We report the band gap and formation energy of 8 crystals that contain magnesium. The values were obtained from LDA calculations in VASP 6.6.1. The mean atomic mass follows from the formula alone and does not come from the calculations.

```
crystal       structure  mean atomic mass (u)  band gap (eV)  formation energy (eV/atom)
Mg3Hg5Te6Se2        R3m                   125           0.00                       -0.43
MgSc7             P-6m2                    42           0.00                        0.03
MgTl3          P6_3/mmc                   159           0.00                       -0.01
Mg2SnPF3         P4/mmm                    36           0.00                       -1.85
MgTi          CsCl type                    36           0.00                        0.29
MgIn2SiO6          I4/m                    38           0.94                       -2.37
MgRh2O4          spinel                    42           1.04                       -1.62
MgGe2O4            Imma                    33           1.08                       -2.14
```

MgTi shows the highest formation energy, 0.29 eV/atom. At the other end, MgIn2SiO6 has the lowest formation energy, -2.37 eV/atom. A larger band gap generally goes with a lower formation energy, although not in every case. A departure from this pattern appears for MgRh2O4 and Mg2SnPF3. The band gap is larger for MgRh2O4 (1.04 eV) than for Mg2SnPF3 (0.00 eV), yet the formation energy is higher for MgRh2O4 (-1.62 eV/atom) than for Mg2SnPF3 (-1.85 eV/atom).